Crystals that contain cobalt: density of states near the Fermi level and formation energy

For 16 crystals that contain cobalt, we calculate the density of states near the Fermi level and formation energy with PBEsol, running the calculations in Quantum ESPRESSO 7.5, and collect the results in the table below. The formula alone fixes the mean atomic mass, so this column is not a computed result.

```
crystal,DOS within 0.2 eV of the Fermi level (states/eV per atom),mean atomic mass (u),formation energy (eV/atom)
Nb3Co (Pm-3n),0.858,84.41,-0.054
Al7Co (P-6m2),0.435,30.98,-0.053
CoSi (C2/m),0.391,43.51,-0.610
Fe3Co2Pd (P4/mmm),0.652,65.30,-0.021
Co2Ni5Pt (P4/mmm),1.421,75.80,-0.013
AlCo4Ni2Pt (R-3m),1.365,71.90,-0.008
Co2PtGe (Heusler),1.176,96.39,-0.025
Fe3Co2Ni (P4/mmm),1.019,57.35,0.006
MnCoS2 (P-3m1),0.574,44.50,-0.522
Ti2AlCo4Ag (Cmmm),0.443,58.29,-0.301
CoNiPd2 (Pmmm),1.188,82.62,0.048
CoNiCu4 (R-3m),1.226,61.97,0.628
Zr2CoCu (Pm),0.891,76.23,-0.248
Fe3Co3Pd (R3),0.836,64.39,0.064
CoNiMo2Si2 (R-3m),0.670,60.95,0.053
La2CoPdSi4 (Amm2),0.361,69.44,-0.759
```

Co2Ni5Pt has the highest density of states near the Fermi level in the table, 1.421 states/eV per atom, while La2CoPdSi4 has the lowest, 0.361 states/eV per atom. Where the formation energy is higher, the density of states near the Fermi level tends to be higher too. Compare Fe3Co3Pd with Co2Ni5Pt. The formation energy is higher for Fe3Co3Pd, 0.064 eV/atom against -0.013 eV/atom, and still the density of states near the Fermi level of Fe3Co3Pd is lower: 0.836 states/eV per atom against 1.421 states/eV per atom. CoNiMo2Si2 likewise defies the tendency when set against Co2PtGe. Its formation energy reaches 0.053 eV/atom, while Co2PtGe stops at -0.025 eV/atom. Yet the density of states near the Fermi level of CoNiMo2Si2, 0.670 states/eV per atom, is lower than that of Co2PtGe, 1.176 states/eV per atom.